Table of formation energy, volume per atom and density for crystals that contain niobium

For 13 crystals that contain niobium I computed the formation energy, volume per atom and density using PBEsol as implemented in VASP. The values are collected below. I did not calculate the mean atomic mass. It comes from the chemical formula alone.

| crystal | structure | formation energy (eV/atom) | volume per atom (Å³) | density (g/cm³) | mean atomic mass (u) |
|---|---|---|---|---|---|
| Hf3Nb2N5 | R-3m | -1.67 | 11.0 | 12.0 | 79.13 |
| TaNb3Sb4 | Pmm2 | -0.16 | 20.7 | 9.5 | 118.34 |
| Nb2VMoO8 | Pm | -2.45 | 11.0 | 5.8 | 38.39 |
| Ta3Nb3Pb2 | Pmm2 | 0.15 | 18.7 | 13.7 | 154.50 |
| NbRuN2 | P-6 | -0.49 | 10.8 | 8.6 | 55.50 |
| NbBiSe4 | P-4m2 | -0.32 | 24.7 | 6.9 | 102.96 |
| Nb3Al7Pt2 | Fmmm | -0.36 | 15.6 | 7.6 | 71.48 |
| ScNbN2Cl2 | P-6m2 | -1.07 | 16.7 | 3.9 | 39.46 |
| ZrNb3O8 | I-42m | -2.73 | 10.6 | 6.5 | 41.49 |
| Ba3NbRhO7 | I4mm | -2.49 | 14.7 | 6.8 | 59.98 |
| RbNb2O5 | Cmmm | -2.61 | 12.6 | 5.8 | 43.91 |
| NbCu3Te4 | I-42m | -0.01 | 26.2 | 6.3 | 99.24 |
| K2TaNbO6 | I4mm | -2.70 | 12.7 | 5.8 | 44.80 |

Where the volume per atom is larger, the formation energy tends to be higher too, with some exceptions. Ba3NbRhO7 does not fit this: its volume per atom is larger than that of NbRuN2 (14.7 Å³ against 10.8 Å³), yet its formation energy is lower (-2.49 eV/atom against -0.49 eV/atom).

In this set the volume per atom is smallest for ZrNb3O8 (10.6 Å³) and largest for NbCu3Te4 (26.2 Å³). I get a mean volume per atom of 12.3 Å³ for the 5 crystals that contain oxygen and 18.1 Å³ for the remaining ones.